## Table of maximum gap near the Fermi level and maximum atomic spin moment for point defects in crystals that contain sulfur

The following table holds calculated values of the maximum gap near the Fermi level and maximum atomic spin moment for 8 point defects in crystals that contain sulfur. The calculations were done with mBJ in VASP. Before these calculations, the structures were relaxed with PBEsol.

| crystal | crystal structure | defect | max. gap near the Fermi level (eV) | max. spin moment of an atom (μB) |
|---|---|---|---|---|
| Zn3HgSe2S2 | Amm2 | 12.5% Sb | 1.3 | 0.3 |
| MgZn2CdS4 | Amm2 | Bi-doped, cell of 32 atoms | 1.6 | 0.4 |
| ZnS | zinc blende | H interstitial, cell of 33 atoms | 2.0 | 0.3 |
| Mg3ZnS4 | Cmmm | Zn vacancy, cell of 31 atoms | 2.8 | 0.2 |
| Mg8SeS7 | P3m1 | 4.76% P | 3.6 | 0.4 |
| Zn4SeS3 | Pmm2 | As-doped, cell of 32 atoms | 2.3 | 0.3 |
| Zn2SeS | R3m | Sb-doped, cell of 28 atoms | 1.2 | 0.3 |
| LiHS | Pmc2_1 | H vacancy (site 2 of 2), cell of 23 atoms | 2.5 | 0.5 |

No clear tendency is found when the maximum gap near the Fermi level is compared with the maximum atomic spin moment in this set. The maximum gap near the Fermi level is largest for Mg8SeS7 with 4.76% P (3.6 eV) and smallest for Sb-doped Zn2SeS (1.2 eV).